### Outward shift of the neighbours and maximum shift of a host atom across carbon vacancies

Here we have 10 carbon vacancies, and for each one the outward shift of the neighbours and maximum shift of a host atom were calculated with PET-MAD-S 1.6, using UPET.

| crystal | crystal structure | defect | mean outward shift of neighbours (Å) | max. shift of a host atom (Å) |
|---|---|---|---|---|
| MoSiC2 | R3m | C vacancy (4-fold site), cell of 27 atoms | 0.023 | 0.6 |
| TiTaCN | R3m | C vacancy, cell of 27 atoms | 0.070 | 0.1 |
| Si5Ge2C3 | P3m1 | C vacancy (site 2 of 3), cell of 29 atoms | −0.260 | 1.4 |
| Si5Ge2C | Pm | C vacancy, cell of 31 atoms | −0.217 | 1.9 |
| Ta3Nb2C5 | C2/m | C vacancy (site 2 of 3), cell of 29 atoms | 0.063 | 0.1 |
| ZrC | rock salt | C vacancy, cell of 31 atoms | 0.109 | 0.1 |
| ZrTa3C4 | Pm-3m | C vacancy (next to 6 Ta), cell of 31 atoms | 0.076 | 0.1 |
| ZrHf2TiC2N2 | P4/mmm | C vacancy, cell of 31 atoms | 0.059 | 0.1 |
| ZrVC2 | P4/mmm | C vacancy (next to 2 V and 4 Zr), +1.5% biaxial strain in the (001) plane, cell of 31 atoms | 0.093 | 0.2 |
| Nb2Si3C5 | P3m1 | C vacancy (site 2 of 5), cell of 39 atoms | −0.029 | 0.3 |

Looking across the table, a larger maximum shift of a host atom tends to come with a smaller outward shift of the neighbours. The tendency does not hold for every pair. The C vacancy in ZrVC2 has the larger maximum shift of a host atom (0.2 Å against 0.1 Å for the C vacancy in Ta3Nb2C5), yet its outward shift of the neighbours of 0.093 Å is larger than that of the C vacancy in Ta3Nb2C5, at 0.063 Å. The C vacancy in ZrC comes out with the largest outward shift of the neighbours in the table, 0.109 Å, while the C vacancy in Si5Ge2C3 has the smallest, −0.260 Å.